Elastic constant C11 and bulk modulus of crystals that contain carbon

Listed below are 17 crystals that contain carbon with their elastic constant C11 and bulk modulus, as computed with SevenNet-l3i5+D3(BJ) in SevenNet 0.13.0. The mean atomic mass is determined by the formula and requires no calculation.

\begin{tabular}{lrrr}
\hline
crystal & mean atomic mass (u) & C11 (GPa) & bulk modulus (GPa) \\
\hline
SiC (P6\_3mc) & 20 & 399.24 & 217.32 \\
Si4SnC5 (R3m) & 29 & 388.56 & 217.46 \\
KCdCClO3 (P-6m2) & 35 & 89.11 & 48.15 \\
HfSiC2 (P3m1) & 58 & 240.56 & 167.11 \\
SiC (wurtzite) & 20 & 401.40 & 223.48 \\
KCdHCO3 (P-6m2) & 30 & 80.65 & 55.47 \\
Si4GeC5 (R3m) & 25 & 401.25 & 215.09 \\
CSO (R3m) & 20 & 7.09 & 3.07 \\
Si5PbC6 (P3m1) & 35 & 353.85 & 201.18 \\
TiSi4C5 (R3m) & 22 & 338.85 & 176.51 \\
Ti2Si3C5 (R3m) & 24 & 284.83 & 163.37 \\
Ga2CS (R3m) & 46 & 210.97 & 107.02 \\
HfSiC2 (R3m) & 58 & 278.15 & 162.80 \\
HfSiC2 (P6\_3mc) & 58 & 274.64 & 165.05 \\
In2CS (R3m) & 68 & 142.26 & 76.28 \\
Al2CS (R3m) & 25 & 237.71 & 112.35 \\
HfSi5C6 (P3m1) & 33 & 346.06 & 195.03 \\
\hline
\end{tabular}

The bulk modulus is highest for SiC (wurtzite), at 223.48 GPa, and lowest for CSO, at 3.07 GPa. In general, the elastic constant C11 is higher where the bulk modulus is higher. Si4SnC5 and Si4GeC5 are one exception. Si4SnC5 has the higher bulk modulus of the two, 217.46 GPa compared with 215.09 GPa, while its elastic constant C11, 388.56 GPa, is lower than that of Si4GeC5, 401.25 GPa. The mean bulk modulus is 35.56 GPa for the 3 crystals that contain oxygen and 171.43 GPa for the rest. In the series Al2CS 112.35 GPa, Ga2CS 107.02 GPa, In2CS 76.28 GPa, in which one element is replaced by the next member of its group, the bulk modulus falls at each step.